### The formation energy, basal-plane lattice thermal conductivity at 300 K and elastic constant C44 of crystals that contain magnesium from calculation

The table lists the formation energy, basal-plane lattice thermal conductivity at 300 K and elastic constant C44 of 6 crystals that contain magnesium, calculated with PET-OMat-S in UPET 0.3.1.

```
crystal    structure  formation energy (eV/atom)  basal-plane lattice thermal conductivity at 300 K (W/(m K))  C44 (GPa)
SrMg2AsP        P3m1                      -0.962                                                         5.37      41.63
MgHgS2         I-42d                      -0.767                                                         1.21      25.98
CaMg2Sb2       P-3m1                      -0.705                                                         4.35      25.55
MgAl2Se4       I-42m                      -0.971                                                        11.95      20.77
MgCdSeS         P3m1                      -0.968                                                        10.00      15.13
MgCdHgSe3       P3m1                      -0.683                                                         2.52      13.20
```

Within this set of crystals, the elastic constant C44 showed no clear dependence on the formation energy. Despite a similar formation energy, -0.962 eV/atom for SrMg2AsP and -0.971 eV/atom for MgAl2Se4, their elastic constant C44 differed markedly, at 41.63 GPa and 20.77 GPa.